Below are 16 crystals of space group P-6m2 with their maximum zone-centre phonon frequency without LO shift, elastic constant C11 and shear modulus, each calculated with PET-OMat-S using UPET.

| crystal | max. phonon at Γ, no LO shift (cm⁻¹) | C11 (GPa) | shear modulus (GPa) |
|---|---|---|---|
| Sr2AgPtAs2 | 192.24 | 123 | 26.6 |
| Sr2Cd5Pt5 | 222.55 | 117 | 31.1 |
| CoCuPt2 | 238.62 | 331 | 81.3 |
| Ti7Nb2 | 246.64 | 203 | 42.3 |
| Co6NiIr | 263.57 | 313 | 95.9 |
| Mn2PI | 268.63 | 53 | 14.6 |
| Al7Ag | 303.74 | 106 | 10.3 |
| Al7Co | 348.96 | 132 | 10.8 |
| Y2Sc2Si3 | 361.88 | 101 | 22.4 |
| Ti6SeS5 | 373.86 | 207 | 96.9 |
| TaNb2P3 | 394.32 | 274 | 118.7 |
| Fe7Si4 | 423.00 | 303 | 62.7 |
| TiZnIn2N4 | 544.78 | 231 | 49.2 |
| TiNbN2 | 614.16 | 529 | 186.6 |
| ScGaIn2O6 | 626.16 | 246 | 64.7 |
| LuGaIn2O6 | 657.23 | 235 | 55.8 |

If you sort the crystals by shear modulus, the elastic constant C11 mostly increases along with it, though a few crystals break the pattern. Compare Ti6SeS5 and Fe7Si4. The shear modulus is higher for Ti6SeS5 (96.9 GPa against 62.7 GPa), but the elastic constant C11 of Ti6SeS5 is lower (207 GPa against 303 GPa), contrary to the trend. The elastic constant C11 is highest for TiNbN2, with 529 GPa, and lowest for Mn2PI, with 53 GPa. Crystals that contain niobium, 3 in this table, average 335 GPa in elastic constant C11, while the others average 192 GPa.